Using PBEsol in VASP, the minimum direct gap and formation energy were calculated for 9 crystals that contain bismuth, and these values make up the table below. Unlike the other columns, the mean atomic mass was not calculated but taken from the formula of each crystal.

| crystal | structure | minimum direct gap (eV) | mean atomic mass (u) | formation energy (eV/atom) |
|---|---|---|---|---|
| Ba8Bi4H2O | I4/mmm | 0.4 | 130 | -1.128 |
| BaNaBi | P-62m | 0.3 | 123 | -0.785 |
| Bi2TeCl2O | P-4m2 | 0.8 | 105 | -0.433 |
| Bi2SeCl2O | P-4m2 | 1.3 | 97 | -0.673 |
| SnPbBi2O6 | R32 | 0.8 | 84 | -1.145 |
| GaInBi2S6 | P-6m2 | 0.7 | 79 | -0.393 |
| YScBi2O6 | R3 | 2.6 | 65 | -2.408 |
| CsZr2BiO6 | P4/mmm | 2.6 | 62 | -2.585 |
| Li2InBiS4 | C2/m | 2.0 | 58 | -0.847 |

In most cases, the crystals with a higher mean atomic mass are the ones whose minimum direct gap is smaller, so the two properties tend to change in opposite directions. Not all crystals fit this pattern, as the case of Bi2SeCl2O and GaInBi2S6 shows: the mean atomic mass of Bi2SeCl2O is higher (97 u against 79 u), while its minimum direct gap is larger (1.3 eV against 0.7 eV).